## Crystals that contain zirconium: mean nearest-neighbour distance, Fermi velocity and density

We start from a table of 11 crystals that contain zirconium. For each one it gives the mean nearest-neighbour distance, Fermi velocity and density, as calculated with r2SCAN in VASP.

```
crystal   structure  mean nearest-neighbour distance (Å)  mean Fermi velocity (×10⁵ m/s)  density (g/cm³)
ZrPt3    Cu3Au type                                2.846                             3.9            17.23
ZrWC2          Pmm2                                2.223                             3.1            10.44
ZrRh2Sn     Heusler                                2.811                             3.1            10.10
ZrRh      CsCl type                                2.843                             5.8             9.11
YZrHf2         Pmm2                                3.184                             3.0             9.07
ZrPd      CsCl type                                2.893                             5.2             8.80
ZrCu           Cmcm                                2.639                             2.5             7.38
ZrZn      CsCl type                                2.879                             3.5             7.08
Zr2Zn        I4/mmm                                2.922                             3.3             6.72
ZrTi2        P6/mmm                                2.819                             2.5             5.35
ZrBeB         P-6m2                                2.192                             6.4             5.23
```

The largest mean nearest-neighbour distance in the table is that of YZrHf2, at 3.184 Å. At the other end stands ZrBeB, with 2.192 Å. If we sort the crystals by density, the mean nearest-neighbour distance goes up and down without a clear pattern.